Computed values of maximum zone-centre phonon frequency without LO shift, minimum optical phonon frequency and volume per atom for crystals of space group R3m

Calculations with PBEsol in VASP give the maximum zone-centre phonon frequency without LO shift, minimum optical phonon frequency and volume per atom listed below for 12 crystals of space group R3m. The column of mean atomic mass requires no calculation, as it is determined by the formula.

| crystal | max. phonon at Γ, no LO shift (cm⁻¹) | mean atomic mass (u) | min. optical phonon at Γ (cm⁻¹) | volume per atom (Å³) |
|---|---|---|---|---|
| Al3In2P5 | 450 | 46.5 | 45 | 22.327 |
| NaCNO | 2267 | 16.3 | 117 | 14.190 |
| AlBAs2 | 631 | 46.9 | 85 | 18.175 |
| GaHgSbTe | 207 | 129.9 | 27 | 31.375 |
| Al2TeC | 686 | 48.4 | 108 | 18.979 |
| SrAsH | 1869 | 54.5 | 121 | 21.423 |
| Zn4HgTe5 | 195 | 110.0 | 21 | 29.212 |
| CsKNb2O6 | 843 | 45.4 | 142 | 13.760 |
| HfPbO3 | 579 | 86.7 | 69 | 14.096 |
| Ge2TeSe | 186 | 88.0 | 52 | 23.997 |
| Ga3In2SbAs4 | 251 | 86.0 | 32 | 26.094 |
| Cu3TeS3Cl | 352 | 56.2 | 55 | 19.376 |

Among these crystals, the volume per atom of GaHgSbTe is the largest, at 31.375 Å³. That of CsKNb2O6 is the smallest, at 13.760 Å³. On the whole, a higher minimum optical phonon frequency goes together with a smaller volume per atom in this table. An exception is found in SrAsH and HfPbO3: although the minimum optical phonon frequency of SrAsH is higher (121 cm⁻¹ against 69 cm⁻¹), its volume per atom is larger than that of HfPbO3 (21.423 Å³ against 14.096 Å³). Separating the 3 crystals that contain oxygen from the rest gives a mean volume per atom of 14.015 Å³ for the former and 23.440 Å³ for the latter.